Here are calculated values for 9 crystals that contain copper, covering elastic constant C33 and bulk modulus, obtained with MACE-MPA-0 using MACE.

```
crystal,structure,C33 (GPa),bulk modulus (GPa)
Ti5Cu3,P4/mmm,169.84,134.2
LaSmCuO4,I4mm,190.81,130.4
GaInCu2Pd2,P-6m2,234.46,125.6
Al2Co2Cu,P3m1,264.93,124.9
In3CoCu,P3m1,184.52,86.8
LaYCu2Te2O2,P4mm,91.37,73.4
CuAu2Sn3,P-6m2,108.21,70.4
AlCuHg2Se4,I-4,55.36,48.5
GaCuBSe4,I-4,52.18,42.5
```

There is a general tendency for the elastic constant C33 to be higher where the bulk modulus is higher, with some exceptions. The trend breaks for Ti5Cu3 relative to Al2Co2Cu, where a higher bulk modulus (134.2 GPa rather than 124.9 GPa) comes with an elastic constant C33 that is lower, namely 169.84 GPa rather than 264.93 GPa. Ti5Cu3 has the highest bulk modulus in the table at 134.2 GPa, while GaCuBSe4 has the lowest at 42.5 GPa.